## Worked example: effective electron mass, effective hole mass and mean nearest-neighbour distance of crystals that contain germanium

The following table contains calculated values of effective electron mass, effective hole mass and mean nearest-neighbour distance for 10 crystals that contain germanium. The calculations were carried out in Quantum ESPRESSO with LDA. The mean atomic mass is not calculated in the same way as the other columns. It is obtained from the formula alone.

<table>
<tr><th>crystal</th><th>structure</th><th>mean atomic mass (u)</th><th>electron mass (mₑ)</th><th>hole mass (mₑ)</th><th>mean nearest-neighbour distance (Å)</th></tr>
<tr><td>ZrGeO4</td><td>Cmmm</td><td>38.0</td><td>0.386</td><td>1.671</td><td>1.9220</td></tr>
<tr><td>TiGeC2</td><td>P6_3mc</td><td>36.1</td><td>0.517</td><td>1.472</td><td>1.9823</td></tr>
<tr><td>GeO2</td><td>rutile</td><td>34.9</td><td>0.255</td><td>1.244</td><td>1.8727</td></tr>
<tr><td>Si2GeN4</td><td>P2_1/m</td><td>26.4</td><td>0.497</td><td>1.129</td><td>1.7374</td></tr>
<tr><td>Hf3Ge3N8</td><td>C2</td><td>61.8</td><td>0.573</td><td>0.858</td><td>1.8772</td></tr>
<tr><td>ZrPdGe</td><td>half-Heusler</td><td>90.1</td><td>0.689</td><td>0.526</td><td>2.6178</td></tr>
<tr><td>ZrGe5N8</td><td>R-3m</td><td>40.5</td><td>0.229</td><td>0.465</td><td>1.9307</td></tr>
<tr><td>HfPtGe</td><td>half-Heusler</td><td>148.7</td><td>1.018</td><td>0.323</td><td>2.6277</td></tr>
<tr><td>Si7Ge</td><td>R3m</td><td>33.7</td><td>0.264</td><td>0.203</td><td>2.3411</td></tr>
<tr><td>Mg2Ge2SbAs2P</td><td>C2</td><td>62.1</td><td>0.095</td><td>0.147</td><td>2.4257</td></tr>
</table>

The smallest mean nearest-neighbour distance in this set, 1.7374 Å, belongs to Si2GeN4, and the largest mean nearest-neighbour distance, 2.6277 Å, belongs to HfPtGe. In general, the mean nearest-neighbour distance tends to be larger where the mean atomic mass is higher. This is a tendency, not a strict rule. Not all crystals follow the trend, as Hf3Ge3N8 and Si7Ge show. The mean atomic mass is higher for Hf3Ge3N8 (61.8 u versus 33.7 u), but the mean nearest-neighbour distance of Hf3Ge3N8, 1.8772 Å, is smaller than that of Si7Ge, 2.3411 Å.